## Densities of states near the Fermi level of crystals that contain indium: calculated values

The table lists the densities of states near the Fermi level of 14 crystals that contain indium, as calculated with PBEsol in GPAW. Relaxation of the crystal structures was carried out earlier with PBE. Unlike the other columns, the mean atomic mass follows directly from the formula.

| crystal | DOS within 0.2 eV of the Fermi level (states/eV per atom) | mean atomic mass (u) |
|---|---|---|
| GaInSbAs (R3m) | 0.115 | 95 |
| InB3Sb4 (Pm) | 0.157 | 79 |
| InCu2 (P6_3/mmc) | 0.214 | 81 |
| Hf2InC (P6_3/mmc) | 0.247 | 121 |
| Zr2InC (P6_3/mmc) | 0.284 | 77 |
| Ti2InC (P6_3/mmc) | 0.314 | 56 |
| InCdAgSb2 (Cmc2_1) | 0.372 | 116 |
| ZnIn3Pt2 (R3m) | 0.429 | 133 |
| MgIn3Pt2 (R3m) | 0.442 | 126 |
| AlIn2 (I4/mmm) | 0.478 | 86 |
| LaIn3 (Cu3Au type) | 0.523 | 121 |
| Lu2InNi2 (P4/mbm) | 0.635 | 116 |
| In2Fe3 (R-3m) | 0.973 | 79 |
| Cr3In2 (R-3m) | 1.060 | 77 |

Of all entries, Cr3In2 has the highest density of states near the Fermi level, at 1.060 states/eV per atom, while GaInSbAs has the lowest, at 0.115 states/eV per atom. Across these crystals, the density of states near the Fermi level gives no clear indication of the mean atomic mass.

The 3 crystals that contain antimony have a mean density of states near the Fermi level of 0.215 states/eV per atom. For the others, the mean is 0.509 states/eV per atom. The density of states near the Fermi level is seen to fall at every step of the series Ti2InC 0.314 states/eV per atom, Zr2InC 0.284 states/eV per atom, Hf2InC 0.247 states/eV per atom, in which a single element is replaced by the next one down its group.